**Distance to the site's neighbours and change in volume per atom for a set of point defects in crystals that contain lanthanum**

The following 9 point defects in crystals that contain lanthanum are listed with their distance to the site's neighbours and change in volume per atom, as calculated with r2SCAN in the program VASP.

| crystal | crystal structure | defect | mean distance to neighbours (Å) | change in volume (%) |
|---|---|---|---|---|
| LaPd2Sb2 | P4/nmm | 12.5% Li | 2.71 | 0.24 |
| LaAuGe | P6_3mc | 25% Al | 2.59 | 1.19 |
| LaY3Se4 | Pm-3m | 12.5% Sr | 2.91 | 0.15 |
| LaScSi2O7 | C2 | 4.76% N | 1.71 | 0.92 |
| NaLaTi2O6 | I-42m | 12.5% Nb | 1.97 | 1.25 |
| La3Al11 | Immm | 11.1% Hf | 3.35 | -2.09 |
| LaNbO4 | I4_1/a | Sr-doped, cell of 24 atoms | 2.57 | 0.74 |
| LaRhGe3 | I4mm | Sn-doped, cell of 25 atoms | 2.70 | 1.73 |
| La3Au3Bi4 | I-43d | Se-doped, cell of 40 atoms | 2.95 | -0.25 |

The distance to the site's neighbours and the change in volume per atom broadly move in opposite directions: where the distance to the site's neighbours is larger, the change in volume per atom is mostly smaller. One counterexample is Sn-doped LaRhGe3, whose distance to the site's neighbours of 2.70 Å is larger than that of LaScSi2O7 with 4.76% N (1.71 Å), although its change in volume per atom, 1.73 %, is larger than the 0.92 % of LaScSi2O7 with 4.76% N. Among these crystals, the change in volume per atom is largest for Sn-doped LaRhGe3 and smallest for La3Al11 with 11.1% Hf, at 1.73 % and -2.09 % respectively.